The densities of states near the Fermi level of 11 crystals that contain antimony were calculated with r2SCAN, using VASP, and are given in the table. Geometries come from an earlier relaxation with PBE. Mean atomic mass is not a calculated result. It follows from the formula.

```json
[
  {"crystal": "NiSbO3", "structure": "P4mm", "mean atomic mass (u)": 45.69, "DOS within 0.2 eV of the Fermi level (states/eV per atom)": 0.359},
  {"crystal": "AlGa3SbN3", "structure": "P3m1", "mean atomic mass (u)": 49.99, "DOS within 0.2 eV of the Fermi level (states/eV per atom)": 0.137},
  {"crystal": "InBSbN", "structure": "R3m", "mean atomic mass (u)": 65.35, "DOS within 0.2 eV of the Fermi level (states/eV per atom)": 0.120},
  {"crystal": "Al2Ni3Sb2", "structure": "Cm", "mean atomic mass (u)": 67.65, "DOS within 0.2 eV of the Fermi level (states/eV per atom)": 0.401},
  {"crystal": "Ga2Ni3Sb2", "structure": "C2/m", "mean atomic mass (u)": 79.86, "DOS within 0.2 eV of the Fermi level (states/eV per atom)": 0.442},
  {"crystal": "InNi2Sb", "structure": "P-6m2", "mean atomic mass (u)": 88.49, "DOS within 0.2 eV of the Fermi level (states/eV per atom)": 0.540},
  {"crystal": "NiSb", "structure": "NiAs type", "mean atomic mass (u)": 90.23, "DOS within 0.2 eV of the Fermi level (states/eV per atom)": 0.486},
  {"crystal": "ZnNiSb2", "structure": "P-3m1", "mean atomic mass (u)": 91.90, "DOS within 0.2 eV of the Fermi level (states/eV per atom)": 0.392},
  {"crystal": "Ga2InSb2As", "structure": "P3m1", "mean atomic mass (u)": 95.45, "DOS within 0.2 eV of the Fermi level (states/eV per atom)": 0.059},
  {"crystal": "CdSb", "structure": "zinc blende", "mean atomic mass (u)": 117.09, "DOS within 0.2 eV of the Fermi level (states/eV per atom)": 0.839},
  {"crystal": "Ta3Sb", "structure": "Pm-3n", "mean atomic mass (u)": 166.15, "DOS within 0.2 eV of the Fermi level (states/eV per atom)": 0.328}
]
```

- In this set, mean atomic mass does not follow density of states near the Fermi level in any clear way.
- The density of states near the Fermi level of CdSb, 0.839 states/eV per atom, is the highest in the table. That of Ga2InSb2As, 0.059 states/eV per atom, is the lowest.
- Density of states near the Fermi level averages 0.213 states/eV per atom over the 3 crystals that contain gallium and 0.433 states/eV per atom over the remaining ones.